Computed ionisation energy, band gap and electron affinity of some single layers

For 10 single layers, the following table gives the ionisation energy, band gap and electron affinity. All values were calculated with LDA, using Quantum ESPRESSO. The geometries were not relaxed with the method used here but beforehand with r2SCAN+D3(BJ).

| crystal | ionisation energy (eV) | band gap (eV) | electron affinity (eV) |
|---|---|---|---|
| Bi2S3 | 6.59 | 0.98 | 5.610 |
| ZrHfS4 | 6.57 | 1.06 | 5.514 |
| B2AsN | 5.38 | 1.14 | 4.247 |
| WMoSe2S2 | 5.74 | 1.60 | 4.146 |
| MoS2 | 6.18 | 1.68 | 4.506 |
| ZrNCl | 6.91 | 1.88 | 5.023 |
| ZnCdH4O4 | 4.32 | 2.21 | 2.114 |
| CdBr2 | 7.38 | 3.07 | 4.314 |
| YCl3 | 8.52 | 4.83 | 3.687 |
| AlCl3 | 8.07 | 5.38 | 2.690 |

The band gap ranges from 0.98 eV for Bi2S3 to 5.38 eV for AlCl3. By and large, the band gap falls as the electron affinity rises in this table, so that a larger electron affinity usually means a smaller band gap. An exception is ZrNCl: its electron affinity is larger than that of B2AsN (5.023 eV against 4.247 eV), yet its band gap is larger (1.88 eV against 1.14 eV). B2AsN and CdBr2 have nearly the same electron affinity (4.247 eV and 4.314 eV), but clearly different band gap (1.14 eV and 3.07 eV).